Using PBE+D3 in VASP 6.6.1, minimum direct gaps were calculated for 6 crystals that contain oxygen, and the table gives the results. The crystal structures were relaxed beforehand with another method, PBE+D3(BJ). Only the formula is needed for the mean atomic mass, so this column is not a calculated result.

| crystal | mean atomic mass (u) | minimum direct gap (eV) |
|---|---|---|
| Tl2O (R-3m) | 141.6 | 0.4 |
| HgBiO2 (C2/m) | 110.4 | 1.2 |
| Zn3Pb5O8 (P4mm) | 85.0 | 0.8 |
| ZnCd2SnO4 (Pmm2) | 59.1 | 1.6 |
| MgSn3O4 (Cm) | 55.6 | 1.3 |
| GeO2 (I4/m) | 34.9 | 2.7 |

- With 2.7 eV, GeO2 has the largest minimum direct gap in the table, while Tl2O has the smallest, 0.4 eV.
- As a rule, a larger minimum direct gap goes with a lower mean atomic mass in this table.
- HgBiO2 runs against this: its minimum direct gap is larger than that of Zn3Pb5O8 (1.2 eV against 0.8 eV), yet its mean atomic mass, 110.4 u, is higher than the 85.0 u of Zn3Pb5O8.